Ionisation energy, mean nearest-neighbour distance, surface energy and minimum direct gap across films that contain zinc

Below are calculated ionisation energy, mean nearest-neighbour distance, surface energy and minimum direct gap for 13 films that contain zinc. Method: PBE, program: unnamed code.

| crystal | crystal structure | film | ionisation energy (eV) | mean nearest-neighbour distance (Å) | surface energy (J/m²) | minimum direct gap (eV) |
|---|---|---|---|---|---|---|
| MgZn3O4(11-20) | R-3m | 6.1 Å | 5.07 | 2.0068 | 1.45 | 0.5 |
| ZnAlInO4(11-20) | R3m | 6.6 Å | 6.23 | 1.9166 | 0.99 | 1.8 |
| TiZnO3(010) | Pna2_1 | 7.6 Å | 7.06 | 1.8750 | 0.92 | 2.9 |
| ZnS(10-10) | P6_3mc | 7.8 Å | 5.12 | 2.2369 | 0.72 | 0.9 |
| MgZn3Cd2O6(10-10) | P31m | 15.3 Å | 5.74 | 1.9973 | 0.71 | 1.0 |
| Zn3CdO4(11-20) | P3m1 | 8.4 Å | 5.84 | 1.9718 | 0.70 | 1.0 |
| ZnBe3TeSe2S(010) | Cm | 11.4 Å | 5.83 | 2.2072 | 0.60 | 1.7 |
| ZnCd2Se2S(100) | I-4m2 | 6.3 Å | 5.66 | 2.4972 | 0.33 | 1.6 |
| ZnHgO2(11-20) | P3m1 | 3.4 Å | 6.05 | 1.8941 | 0.21 | 2.1 |
| MgZn2Te3(11-20) | P3m1 | 4.4 Å | 5.59 | 2.6221 | 0.20 | 2.5 |
| ZnCdTe2(11-20) | P3m1 | 9.0 Å | 5.42 | 2.6952 | 0.15 | 1.7 |
| ZnHg4S5(11-20) | R3m | 4.2 Å | 5.73 | 2.4306 | 0.12 | 1.4 |
| ZnCd3Te2Se2(11-20) | P3m1 | 11.1 Å | 5.39 | 2.6391 | 0.10 | 1.3 |

There is a rough inverse trend. A larger mean nearest-neighbour distance usually comes with a lower ionisation energy. This does not hold for ZnCd2Se2S(100) and MgZn3O4(11-20), though: the mean nearest-neighbour distance of ZnCd2Se2S(100) is larger (2.4972 Å compared with 2.0068 Å), yet its ionisation energy is higher than that of MgZn3O4(11-20) (5.66 eV compared with 5.07 eV). The 6 crystals that contain oxygen have a mean ionisation energy of 6.00 eV, the others one of 5.53 eV.